### Table of defect formation energy, outward shift of the neighbours and maximum shift of a host atom for point defects in crystals that contain rhodium

The table below lists the defect formation energy, outward shift of the neighbours and maximum shift of a host atom of 9 point defects in crystals that contain rhodium, all calculated with PBEsol in VASP 6.6.1.

```
crystal   crystal structure                                                                         defect  defect formation energy (eV)  mean outward shift of neighbours (Å)  max. shift of a host atom (Å)
Al5Rh4Ir               P4/m                                                   Rh vacancy, cell of 29 atoms                          2.03                                 -0.10                            0.1
Al2NiRh              P4/mmm                                            Ni-on-Al antisite, cell of 32 atoms                          1.42                                 -0.01                            0.1
LiRh                WC type                                                   Rh vacancy, cell of 35 atoms                          1.66                                 -0.01                            0.1
Rh2P           antifluorite                                                   Rh vacancy, cell of 23 atoms                          1.80                                  0.02                            0.1
Al3Rh            Cu3Au type                                            Al-on-Rh antisite, cell of 32 atoms                          2.92                                  0.02                            0.0
YRh2            cubic Laves                                             Y-on-Rh antisite, cell of 24 atoms                          0.65                                  0.03                            0.1
NiRhAs               P4/nmm                                            As-on-Ni antisite, cell of 24 atoms                          3.68                                  0.05                            0.2
Al2PtRh              P4/mmm  Al-on-Pt antisite, −2.25% biaxial strain in the (001) plane, cell of 32 atoms                          1.60                                  0.07                            0.2
NdRh2Si2             I4/mmm                                            Nd-on-Rh antisite, cell of 25 atoms                          3.93                                  0.29                            0.3
```

In general, the outward shift of the neighbours is larger where the maximum shift of a host atom is larger, with some exceptions. A case that does not fit is that of the Rh vacancy in Al5Rh4Ir and the Al-on-Rh antisite in Al3Rh. The maximum shift of a host atom is 0.1 Å for the Rh vacancy in Al5Rh4Ir and 0.0 Å for the Al-on-Rh antisite in Al3Rh, and the outward shift of the neighbours is -0.10 Å and 0.02 Å, so the crystal with the larger maximum shift of a host atom here has the smaller outward shift of the neighbours. Among the crystals in the table, the Nd-on-Rh antisite in NdRh2Si2 has the largest outward shift of the neighbours, at 0.29 Å, and the Rh vacancy in Al5Rh4Ir the smallest, at -0.10 Å.

All defects considered here are neutral. Their energies are given for atoms exchanged with the pure elements.